Computed surface energy and minimum direct gap across films that contain indium

The table below lists the calculated surface energy and minimum direct gap of 10 films that contain indium. All values were obtained with PBEsol in GPAW.

```
crystal          crystal structure   film  surface energy (J/m²)  minimum direct gap (eV)
In2O3(0001)                 P3_121  4.9 Å                  1.310                    1.162
Al3InAs4(010)                   Cm  8.2 Å                  0.714                    1.437
GaInS2(100)                 Pmn2_1  5.7 Å                  0.705                    0.770
Al2In2BAs5(010)                 Cm  6.0 Å                  0.684                    0.453
AlInSbP(11-20)                 R3m  8.5 Å                  0.615                    1.157
In3SbP2(100)                 I-4m2  8.6 Å                  0.541                    0.683
GaIn2As3(100)                 Imm2  4.2 Å                  0.484                    1.608
In3SbAsP(010)                 Imm2  4.4 Å                  0.450                    0.968
GaInSb2(11-20)                P3m1  6.7 Å                  0.433                    0.933
InBiS3(010)                 P2_1/m  3.9 Å                  0.275                    2.213
```

The surface energy ranges from 0.275 J/m² for InBiS3(010) to 1.310 J/m² for In2O3(0001). For these crystals, knowing the surface energy says little about the minimum direct gap.